### Results for crystals of space group P3m1: net spin moment per atom, density of states near the Fermi level, degree of spin polarisation near the Fermi level and volume per atom

This table gives the net spin moment per atom, density of states near the Fermi level, degree of spin polarisation near the Fermi level and volume per atom of 6 crystals of space group P3m1. The values are results of calculations with PBEsol in VASP 6.6.1.

| crystal | net moment per atom (μB) | DOS within 0.2 eV of the Fermi level (states/eV per atom) | degree of spin polarisation (%) | volume per atom (Å³) |
|---|---|---|---|---|
| FeGe2Te2Se | 0.5 | 0.950 | 61 | 22.0 |
| MnMoAsP | 0.4 | 0.594 | 3 | 14.0 |
| FeNi2Ir3Si3 | 0.2 | 0.676 | 9 | 13.5 |
| CoNiPt2 | 0.8 | 1.173 | 66 | 13.1 |
| Co2PtRh | 1.0 | 1.118 | 25 | 12.7 |
| Fe3Ni2Pt | 1.6 | 0.831 | 58 | 11.8 |

Among these crystals, the degree of spin polarisation near the Fermi level of CoNiPt2 is highest, namely 66 %. That of MnMoAsP is lowest, namely 3 %. A trend is visible. Crystals with a higher degree of spin polarisation near the Fermi level mostly show a higher density of states near the Fermi level. Not every pair follows this. FeGe2Te2Se has a degree of spin polarisation near the Fermi level of 61 %, and Co2PtRh one of 25 %. The density of states near the Fermi level of FeGe2Te2Se is lower, however, at 0.950 states/eV per atom compared with 1.118 states/eV per atom. The results say nothing about whether every crystal here can be made. Several may exist only on paper.